### Formation energy and volume per atom of crystals that contain tin

Calculated values of formation energy and volume per atom for 18 crystals that contain tin follow. Method: PBE+D3(BJ), program: VASP. Unlike the other columns, mean atomic mass follows directly from the formula.

\begin{tabular}{lrrrr}
\hline
crystal & structure & formation energy (eV/atom) & mean atomic mass (u) & volume per atom (Å³) \\
\hline
SnSb2O6 & R3 & -1.3133 & 51 & 15.0 \\
TiSn2S6 & P-3m1 & -0.7909 & 53 & 21.1 \\
TiSn4Se2S8 & P3m1 & -0.6369 & 62 & 22.3 \\
TiSn3Se3S5 & Pm & -0.6296 & 67 & 22.6 \\
GeSn3Se3S5 & Pm & -0.3925 & 69 & 22.7 \\
SnSeS & P2/m & -0.4426 & 77 & 24.1 \\
SiSnSe4 & P-3m1 & -0.3096 & 77 & 23.2 \\
Sn3Te2S4 & P3m1 & -0.3261 & 82 & 25.0 \\
BaSnTeO2 & P4/mmm & -1.1686 & 83 & 22.4 \\
HgSnN2 & P-6m2 & 1.0953 & 87 & 17.8 \\
WSnSe2S2 & P-6m2 & -0.3520 & 87 & 20.7 \\
SnPI & P3m1 & -0.1620 & 92 & 28.0 \\
Mo2Sn2TeSe7 & Pm & -0.3333 & 92 & 24.5 \\
ZrSnTeSe3 & P3m1 & -0.7406 & 96 & 26.1 \\
MgSnSb2 & R3m & -0.0295 & 97 & 34.1 \\
Sn2TeSe3 & P-3m1 & -0.2932 & 100 & 26.7 \\
CdSnTe2 & P-6m2 & -0.0604 & 122 & 37.3 \\
SnPb3I8 & P-3m1 & -0.9069 & 146 & 41.4 \\
\hline
\end{tabular}

The mean atomic mass and the volume per atom tend to increase together across the table. Counterexample: HgSnN2, mean atomic mass 87 u, volume per atom 17.8 Å³, against GeSn3Se3S5, mean atomic mass 69 u, volume per atom 22.7 Å³. The mean atomic mass is higher for HgSnN2, the volume per atom smaller. The volume per atom is largest for SnPb3I8 at 41.4 Å³ and smallest for SnSb2O6 at 15.0 Å³.